### Calculated formation energy, density, mean nearest-neighbour distance and minimum direct gap of crystals that contain germanium

Calculations with rVV10 in VASP provided the formation energy, density, mean nearest-neighbour distance and minimum direct gap for the 16 crystals that contain germanium in the following table.

```
crystal     structure  formation energy (eV/atom)  density (g/cm³)  mean nearest-neighbour distance (Å)  minimum direct gap (eV)
GeBi4Te7        P-3m1                     -0.2052             7.13                                3.128                     0.38
GeSb2Te4         R-3m                     -0.1181             5.99                                3.057                     0.28
Sc2GeTe4         R-3m                     -0.8239             5.28                                2.938                     1.05
GeSnTeSe          R3m                     -0.2902             5.63                                2.897                     0.49
GeSb2Se4          R3m                     -0.2492             5.49                                2.831                     0.32
Ge2SnPbSe4         Pm                     -0.3610             5.97                                2.734                     0.62
Ge2SeS         Pmn2_1                     -0.3388             4.52                                2.543                     1.11
GeSnS2         Pmc2_1                     -0.5123             4.42                                2.526                     1.33
GeSn3O4            Cm                     -1.3042             5.74                                2.108                     1.65
HfZnGe2O5        P3m1                     -1.9043             5.72                                2.048                     0.21
MoGePbO6         P312                     -1.8270             6.28                                2.009                     0.56
SrMoGeO6         P312                     -2.3093             4.72                                2.005                     1.85
Zr2SiGeO8       I-4m2                     -3.0168             4.84                                1.782                     4.42
SiGeSn2O8       I-4m2                     -1.9138             5.58                                1.782                     1.12
Ti2SiGeO8       I-4m2                     -2.6596             4.29                                1.751                     2.58
Si2GeO6            C2                     -2.4693             3.20                                1.651                     4.36
```

Of all entries, Zr2SiGeO8 has the largest minimum direct gap (4.42 eV) and HfZnGe2O5 the smallest (0.21 eV). Where the formation energy is higher, the minimum direct gap is in most cases smaller.

Compared with HfZnGe2O5, Ge2SeS has the higher formation energy (-0.3388 eV/atom against -1.9043 eV/atom), but its minimum direct gap, 1.11 eV, is larger than the 0.21 eV of HfZnGe2O5. A further exception is found for GeSnS2 and MoGePbO6: GeSnS2 has the higher formation energy (-0.5123 eV/atom against -1.8270 eV/atom), yet its minimum direct gap is larger, at 1.33 eV compared with 0.56 eV for MoGePbO6.